## Crystals of space group I-4: minimum direct gaps

We ran LDA calculations in Quantum ESPRESSO on 8 crystals of space group I-4, and the table shows the resulting minimum direct gaps. The crystal structures used here had been relaxed beforehand with r2SCAN. The mean atomic mass is included for reference and is fixed by the formula, not by any calculation.

| crystal | minimum direct gap (eV) | mean atomic mass (u) |
|---|---|---|
| Hf2SiGeO8 | 4.7 | 48.81 |
| Al2CdSe4 | 1.9 | 68.89 |
| KLaZrHfO6 | 3.8 | 54.37 |
| SiGeSn2O8 | 1.7 | 38.84 |
| BaCaZrHfO6 | 3.8 | 54.31 |
| LiGeBO4 | 5.1 | 22.05 |
| AlPO4 | 5.7 | 20.33 |
| LiSiBO4 | 7.0 | 15.69 |

The minimum direct gap ranges from 1.7 eV for SiGeSn2O8 up to 7.0 eV for LiSiBO4. As a rule of thumb for this table, a larger minimum direct gap goes along with a lower mean atomic mass, though not in every case. The tendency does not hold for KLaZrHfO6 and SiGeSn2O8. Although the minimum direct gap of KLaZrHfO6 is larger (3.8 eV against 1.7 eV), its mean atomic mass is higher than that of SiGeSn2O8 (54.37 u against 38.84 u).

Calculations of this kind do not tell us whether all of these crystals can actually be made, and some of them exist only on paper.